## Crystals of space group Cm: formation energy, mean nearest-neighbour distance and density

What follows is a table of 11 crystals of space group Cm. For each, the formation energy, mean nearest-neighbour distance and density come from calculations with PET-MAD-S 1.6, carried out in UPET.

| crystal | formation energy (eV/atom) | mean nearest-neighbour distance (Å) | density (g/cm³) |
|---|---|---|---|
| ScAl2GaSb4 | -0.291 | 2.6841 | 4.380 |
| Cd4TeSe3 | -0.706 | 2.6827 | 5.556 |
| VW3Si6Ge2 | -0.219 | 2.5849 | 9.349 |
| Ga4Se2SI | -0.365 | 2.5716 | 4.544 |
| GaSi11 | 0.418 | 2.4693 | 3.375 |
| AlGaIn3As2P3 | -0.448 | 2.4420 | 4.637 |
| GaInAsP | -0.412 | 2.4409 | 5.004 |
| Ta5NbC3 | -0.707 | 2.1909 | 13.750 |
| TaNbN2 | -1.125 | 2.1581 | 11.549 |
| TiTaCN | -1.274 | 2.1482 | 10.142 |
| Ti4TaW3C4 | -0.571 | 2.0999 | 10.584 |

Of all the crystals in the table, GaSi11 has the highest formation energy, at 0.418 eV/atom, and TiTaCN has the lowest, at -1.274 eV/atom. Crystals with a higher formation energy tend to have a lower density. One exception is VW3Si6Ge2. Its formation energy of -0.219 eV/atom is higher than the -0.448 eV/atom of AlGaIn3As2P3, but its density, at 9.349 g/cm³, is higher than that of AlGaIn3As2P3, at 4.637 g/cm³. Compare Cd4TeSe3 and Ta5NbC3. Their formation energy hardly differs, at -0.706 eV/atom and -0.707 eV/atom, while their density is clearly apart, at 5.556 g/cm³ and 13.750 g/cm³. On average, the formation energy is -0.919 eV/atom for the 4 crystals that contain tantalum and -0.289 eV/atom for the remaining ones.